### Table of minimum direct gap and effective electron mass for crystals that contain germanium

Using SIESTA at the AM05 level, we calculated the minimum direct gap and effective electron mass of 9 crystals that contain germanium. The results are tabulated below. Unlike the other columns, the mean atomic mass requires no calculation, as it is fixed by the formula.

| crystal | structure | minimum direct gap (eV) | mean atomic mass (u) | electron mass (mₑ) |
|---|---|---|---|---|
| Mg2SiGeO6 | Cm | 3.4 | 24.5 | 0.40 |
| Cs2GeSnCl6 | Pm | 3.3 | 67.0 | 2.96 |
| GeO2 | P6_222 | 2.8 | 34.9 | 0.41 |
| SiGe2SnO8 | P3m1 | 2.2 | 35.0 | 0.39 |
| HfGeO4 | P-42_1m | 2.2 | 52.5 | 0.41 |
| Zn4SiGeO8 | P3m1 | 2.0 | 35.0 | 0.29 |
| SiGeSn2O8 | Cmm2 | 0.9 | 38.8 | 0.20 |
| Ag2GePbTe4 | Ama2 | 0.5 | 125.7 | 0.34 |
| SiGeSn2O8 | Pmmm | 0.5 | 38.8 | 0.18 |

The effective electron mass and the minimum direct gap broadly move together: crystals with a larger effective electron mass mostly show a larger minimum direct gap. The tendency does not hold for GeO2 and Mg2SiGeO6. The effective electron mass is 0.41 mₑ for GeO2 and 0.40 mₑ for Mg2SiGeO6, while the minimum direct gap is 2.8 eV and 3.4 eV respectively, so the minimum direct gap of GeO2 is smaller.